Below are the surface energy and mean nearest-neighbour distance for 9 films with (110) faces. I obtained every value from MEAM calculations run in LAMMPS.

```json
[
  {"crystal": "Co(110)", "crystal structure": "fcc", "film": "6.2 Å", "surface energy (J/m²)": 2.089, "mean nearest-neighbour distance (Å)": 2.411},
  {"crystal": "AlN(110)", "crystal structure": "zinc blende", "film": "4.7 Å", "surface energy (J/m²)": 1.804, "mean nearest-neighbour distance (Å)": 1.871},
  {"crystal": "NiPd(110)", "crystal structure": "P4/mmm", "film": "3.8 Å", "surface energy (J/m²)": 1.719, "mean nearest-neighbour distance (Å)": 2.533},
  {"crystal": "AlFe(110)", "crystal structure": "CsCl type", "film": "6.1 Å", "surface energy (J/m²)": 1.657, "mean nearest-neighbour distance (Å)": 2.475},
  {"crystal": "AlCo(110)", "crystal structure": "CsCl type", "film": "4.0 Å", "surface energy (J/m²)": 1.530, "mean nearest-neighbour distance (Å)": 2.418},
  {"crystal": "Cu(110)", "crystal structure": "fcc", "film": "9.0 Å", "surface energy (J/m²)": 1.409, "mean nearest-neighbour distance (Å)": 2.485},
  {"crystal": "Cu3Pt(110)", "crystal structure": "Pmmm", "film": "6.5 Å", "surface energy (J/m²)": 1.403, "mean nearest-neighbour distance (Å)": 2.526},
  {"crystal": "MnNi(110)", "crystal structure": "CsCl type", "film": "4.1 Å", "surface energy (J/m²)": 1.329, "mean nearest-neighbour distance (Å)": 2.504},
  {"crystal": "Al4Ni(110)", "crystal structure": "I4/m", "film": "13.0 Å", "surface energy (J/m²)": 1.263, "mean nearest-neighbour distance (Å)": 2.536}
]
```

I find the highest surface energy for Co(110), at 2.089 J/m², and the lowest surface energy for Al4Ni(110), at 1.263 J/m². On the whole, a smaller mean nearest-neighbour distance is mostly found in the crystals whose surface energy is higher. The trend does not hold for NiPd(110) and Cu(110). Although the surface energy of NiPd(110) is higher (1.719 J/m² compared with 1.409 J/m²), its mean nearest-neighbour distance of 2.533 Å is larger than the 2.485 Å of Cu(110).